The table lists band gap and formation energy for 10 crystals of space group P31m, calculated with PBE in VASP. Mean atomic mass is given for reference and is fixed by the formula of each crystal.

```
crystal,band gap (eV),formation energy (eV/atom),mean atomic mass (u)
K3As5O9,3.0,-1.4446,37.41
Tl3As5O9,3.0,-1.1047,66.57
Al5InP6,1.9,-0.5575,36.30
Al5GaP6,1.7,-0.5904,32.54
AlGa5P6,1.4,-0.4482,46.79
Al5InAs6,1.3,-0.4381,58.27
HfTi2Si3C6,1.1,-0.1309,35.88
Al5InSb6,0.8,-0.1508,81.69
Cd6TeSe2S3,0.5,-0.5797,88.02
Al2Ga3InP3N3,0.0,-0.4014,42.74
```

Going down the group in Al5InP6 1.9 eV, Al5InAs6 1.3 eV, Al5InSb6 0.8 eV, the band gap becomes smaller each time. A larger band gap mostly goes with a lower formation energy in this table.

Compared with Cd6TeSe2S3, Al5InAs6 has a larger band gap (1.3 eV against 0.5 eV) but a higher formation energy (-0.4381 eV/atom against -0.5797 eV/atom), contrary to the tendency. HfTi2Si3C6 and Al2Ga3InP3N3 also depart from the tendency. HfTi2Si3C6 has the larger band gap, 1.1 eV compared with 0.0 eV, but its formation energy of -0.1309 eV/atom is higher than the -0.4014 eV/atom of Al2Ga3InP3N3.